We report the distance to the site's neighbours and change in volume per atom of 13 point defects in crystals that contain aluminium. The values were obtained from PET-MAD-S 1.6 calculations in UPET.

| crystal | crystal structure | defect | mean distance to neighbours (Å) | change in volume (%) |
|---|---|---|---|---|
| MgAl3B8 | P6/mmm | 12.5% C | 1.73 | 2.57 |
| MgAl2O4 | Cmcm | 4.17% S | 2.18 | 4.80 |
| AlGa3As2P2 | Pm | 8.33% Si, +1.6% biaxial strain in the (001) plane | 2.36 | -0.22 |
| Ga3AlAs4 | Amm2 | 4.17% Ge | 2.40 | 0.01 |
| AlInP2 | P3m1 | 11.1% Zn | 2.42 | -0.18 |
| Al3As2P | I-4m2 | S-doped, cell of 30 atoms | 2.46 | -0.04 |
| Al2GaP3 | C222 | Sn-doped, cell of 24 atoms | 2.50 | 1.81 |
| Al4AsP3 | Amm2 | Hg-doped, −1.2% biaxial strain in the (001) plane, cell of 32 atoms | 2.51 | 0.95 |
| LiAl | Fd-3m | 6.25% Zn | 2.67 | -1.13 |
| Sr3AlAs3 | Cmce | Hg-doped, cell of 28 atoms | 2.69 | 1.45 |
| Al | I4/mmm | 3.12% Ir | 2.75 | -1.66 |
| Al6Re | Cmcm | Zn-doped, cell of 28 atoms | 2.79 | -0.25 |
| ScAl2 | cubic Laves | Ti-doped, cell of 24 atoms | 3.12 | -1.32 |

A larger change in volume per atom generally goes with a smaller distance to the site's neighbours, although not in every case. Hg-doped Sr3AlAs3 and AlGa3As2P2 with 8.33% Si run against this tendency. Hg-doped Sr3AlAs3 has the larger change in volume per atom of the two (1.45 % against -0.22 %), yet its distance to the site's neighbours is larger (2.69 Å against 2.36 Å). The comparison of Sn-doped Al2GaP3 with Ga3AlAs4 with 4.17% Ge also departs from the tendency. The change in volume per atom is 1.81 % for Sn-doped Al2GaP3 and 0.01 % for Ga3AlAs4 with 4.17% Ge, so it is larger for Sn-doped Al2GaP3. The distance to the site's neighbours of Sn-doped Al2GaP3, 2.50 Å, is nonetheless larger than the 2.40 Å obtained for Ga3AlAs4 with 4.17% Ge.